## Bulk moduli for a set of crystals of space group Pm

This table holds calculated values for 16 crystals of space group Pm. It gives their bulk moduli. MACE-MPA-0 in MACE 0.3.16 was used. Note on the mean atomic mass: it is taken from the formula. It was not calculated.

| crystal | bulk modulus (GPa) | mean atomic mass (u) |
|---|---|---|
| In4Au4Sn3Sb | 60.9 | 143.75 |
| Pt8Si7Ge | 187.3 | 114.37 |
| Al2AgAu | 90.1 | 89.70 |
| Hf2Ta3NbC6 | 342.2 | 88.73 |
| Mg3Cd2Hg5TeSeS8 | 45.3 | 88.19 |
| VCo4W3P4 | 257.4 | 80.17 |
| Al4CoNiPt2 | 166.4 | 76.96 |
| Co2Cu3Ag | 134.7 | 69.40 |
| ZrNi3Si3Ge | 139.2 | 53.02 |
| MgZn2HgO4 | 101.8 | 52.46 |
| TiNi3Si3Ge | 141.0 | 47.60 |
| Mn2Cu4SiGeS8 | 71.8 | 45.08 |
| Al2Ga2SbN3 | 67.0 | 44.65 |
| Cr3WO8 | 113.5 | 38.98 |
| Zr2Si3GeN8 | 112.9 | 32.24 |
| YAl3O6 | 119.1 | 26.58 |

The bulk modulus is highest for Hf2Ta3NbC6 (342.2 GPa) and lowest for Mg3Cd2Hg5TeSeS8 (45.3 GPa). There is no clear link between the bulk modulus and the mean atomic mass here.